Calculated gap between filled and empty levels and defect formation energy: point defects in crystals that contain sulfur

The table lists gap between filled and empty levels and defect formation energy for 7 point defects in crystals that contain sulfur. All values were calculated with PBE+D3(BJ) in VASP.

```
crystal    crystal structure                                                                  defect  gap between filled and empty levels (eV)  defect formation energy (eV)
SnS2               CdI2 type  Sn vacancy, +1.6% biaxial strain in the (0001) plane, cell of 26 atoms                                     0.421                          4.40
Ga7InSe7S               P3m1                              Se vacancy (site 4 of 7), cell of 47 atoms                                     0.368                          2.88
TiSnS4                 P-3m1                                      S-on-Sn antisite, cell of 24 atoms                                     0.323                          2.47
WMo3Se3S5                 Pm                     Mo vacancy (next to 4 S and 2 Se), cell of 23 atoms                                     0.060                          5.84
W2SeS3                   R3m                               W vacancy (next to 6 S), cell of 23 atoms                                     0.000                          6.36
HfS2               CdI2 type                                       Li interstitial, cell of 28 atoms                                     0.000                         -1.83
Mo2SeS3                 P3m1                                        F interstitial, cell of 25 atoms                                     0.000                         -0.45
```

The gap between filled and empty levels does not follow the defect formation energy in any clear way here. The defects are neutral. Their energies refer to atoms exchanged with the pure elements.